The mean nearest-neighbour distance, Poisson's ratio, elastic constant C44 and minimum direct gap given here for 6 crystals of space group Pm-3m are calculated values, obtained with PBEsol in Quantum ESPRESSO 7.5.

```
crystal   mean nearest-neighbour distance (Å)  Poisson's ratio  C44 (GPa)  minimum direct gap (eV)
Ba3GeSe4                                 3.19           0.2819      13.32                      1.2
Ca3AsI3                                  3.07           0.2431      14.38                      1.2
K3SF                                     2.70           0.2513      10.97                      2.5
Na3IO                                    2.53           0.2190      23.04                      2.1
Na3AgO                                   2.49           0.2399      17.67                      0.6
Mg3ZnO4                                  2.11           0.2274     127.49                      3.4
```

The highest Poisson's ratio in the table is found for Ba3GeSe4 (0.2819), the lowest for Na3IO (0.2190). A general tendency is observed for the elastic constant C44 to fall as the Poisson's ratio rises. One departure is seen for Ba3GeSe4, whose Poisson's ratio of 0.2819 is higher than the 0.2513 of K3SF, while its elastic constant C44 of 13.32 GPa is higher than the 10.97 GPa of K3SF.